## Worked example: Fermi velocity, mean nearest-neighbour distance and formation energy of crystals of space group R3m

For 8 crystals of space group R3m, the Fermi velocity, mean nearest-neighbour distance and formation energy are given in the following table. The values were obtained from calculations with PBEsol in SIESTA.

\begin{tabular}{lrrr}
\hline
crystal & mean Fermi velocity (×10⁵ m/s) & mean nearest-neighbour distance (Å) & formation energy (eV/atom) \\
\hline
AuSbS2 & 4.566 & 2.570 & -0.0097 \\
CuPtSeO & 3.857 & 2.074 & -0.1201 \\
AuSbTe2 & 8.813 & 2.898 & -0.0074 \\
AuSbSe2 & 6.924 & 2.748 & -0.0280 \\
TiMoC & 2.613 & 2.095 & -0.4783 \\
BeGeBi2 & 6.594 & 2.587 & 0.3394 \\
PdSnSb2 & 6.949 & 2.668 & 0.0551 \\
ZnPtSeO & 5.469 & 2.065 & -0.4590 \\
\hline
\end{tabular}

The smallest mean nearest-neighbour distance in this set, 2.065 Å, belongs to ZnPtSeO, and the largest mean nearest-neighbour distance, 2.898 Å, belongs to AuSbTe2. In general, the Fermi velocity tends to be higher where the mean nearest-neighbour distance is larger. This is a tendency, not a strict rule. Not all crystals follow the trend, as TiMoC and ZnPtSeO show. The mean nearest-neighbour distance is larger for TiMoC (2.095 Å versus 2.065 Å), but the Fermi velocity of TiMoC, 2.613 ×10⁵ m/s, is lower than that of ZnPtSeO, 5.469 ×10⁵ m/s. The series AuSbS2 2.570 Å, AuSbSe2 2.748 Å, AuSbTe2 2.898 Å shows what happens when one element is moved down its group of the periodic table: the mean nearest-neighbour distance increases at every step.